**Point defects in crystals that contain oxygen compared by maximum atomic spin moment and gap between filled and empty levels**

For 8 point defects in crystals that contain oxygen, the maximum atomic spin moment and gap between filled and empty levels were calculated with PBE in SIESTA 5.4.2, and the results are collected below. The calculations use crystal structures that had already been relaxed with another method, r2SCAN.

```
crystal	crystal structure	defect	max. spin moment of an atom (μB)	gap between filled and empty levels (eV)
TiO2	P4_2/mnm	N-doped, cell of 24 atoms	0.6	0.647
Ba2LaTaO6	R-3	Ba vacancy, cell of 29 atoms	0.3	0.000
Cd2SnO4	spinel	Cd vacancy, cell of 27 atoms	0.2	0.000
BaCaW2O8	I-4	In-doped, cell of 48 atoms	0.5	0.127
ZrHfO4	I4_1/a	12.5% N	0.7	0.599
Y3ScO6	R3	Ba-doped, cell of 30 atoms	0.2	0.000
Ga2CdO4	spinel	Ga vacancy, cell of 27 atoms	0.4	0.000
In2O3	Pbcn	N-doped, cell of 40 atoms	0.7	0.594
```

The gap between filled and empty levels and the maximum atomic spin moment largely go together: a larger gap between filled and empty levels usually comes with a larger maximum atomic spin moment. One exception is N-doped TiO2, which has a larger gap between filled and empty levels than N-doped In2O3 (0.647 eV against 0.594 eV) but a smaller maximum atomic spin moment (0.6 μB against 0.7 μB).